The table below lists the densities of states near the Fermi level I have calculated so far for 8 crystals of space group P6_3/mmc, using LDA in Quantum ESPRESSO 7.5. The crystal structures used here had already been relaxed with r2SCAN before I ran these calculations. Mean atomic masses follow from the formulas alone. They are not output of the calculations.

| crystal | mean atomic mass (u) | DOS within 0.2 eV of the Fermi level (states/eV per atom) |
|---|---|---|
| Nb2GeC | 67.6 | 0.366 |
| Nb2PbC | 101.3 | 0.456 |
| MgAg2Pb | 111.8 | 0.283 |
| Sn | 118.7 | 0.061 |
| V2SnC | 58.2 | 0.737 |
| Cr2AlC | 35.7 | 0.827 |
| Nb2SnC | 79.1 | 0.440 |
| Zr3C2 | 59.5 | 0.253 |

On the whole, a lower mean atomic mass is mostly found in the crystals whose density of states near the Fermi level is higher. The trend does not hold for Nb2PbC and Zr3C2. Although the density of states near the Fermi level of Nb2PbC is higher (0.456 states/eV per atom compared with 0.253 states/eV per atom), its mean atomic mass of 101.3 u is higher than the 59.5 u of Zr3C2.